### Calculated density of states at the Fermi level, Fermi velocity and volume per atom of crystals of space group P-3m1

The values below are calculated, not measured. They give the density of states at the Fermi level, Fermi velocity and volume per atom of 6 crystals of space group P-3m1, from PBE runs in VASP.

| crystal | DOS at the Fermi level (states/eV per atom) | mean Fermi velocity (×10⁵ m/s) | volume per atom (Å³) |
|---|---|---|---|
| CrWSb2 | 0.71 | 2.6 | 20.97 |
| ZnNiSn2 | 0.42 | 8.4 | 19.75 |
| HfTiN2 | 0.41 | 4.1 | 11.09 |
| HfRuN2 | 0.75 | 2.1 | 11.04 |
| HfWN2 | 0.18 | 4.2 | 11.01 |
| HfVN2 | 0.47 | 3.2 | 10.63 |

Of all crystals here, ZnNiSn2 has the highest Fermi velocity. Its value is 8.4 ×10⁵ m/s. The lowest Fermi velocity belongs to HfRuN2, with 2.1 ×10⁵ m/s. In most cases, a crystal with a higher Fermi velocity has a lower density of states at the Fermi level. This is a tendency, not a law. Among the departures from this tendency is ZnNiSn2. Its Fermi velocity of 8.4 ×10⁵ m/s exceeds the 4.1 ×10⁵ m/s of HfTiN2, whereas its density of states at the Fermi level (0.42 states/eV per atom) is higher than the 0.41 states/eV per atom found for HfTiN2.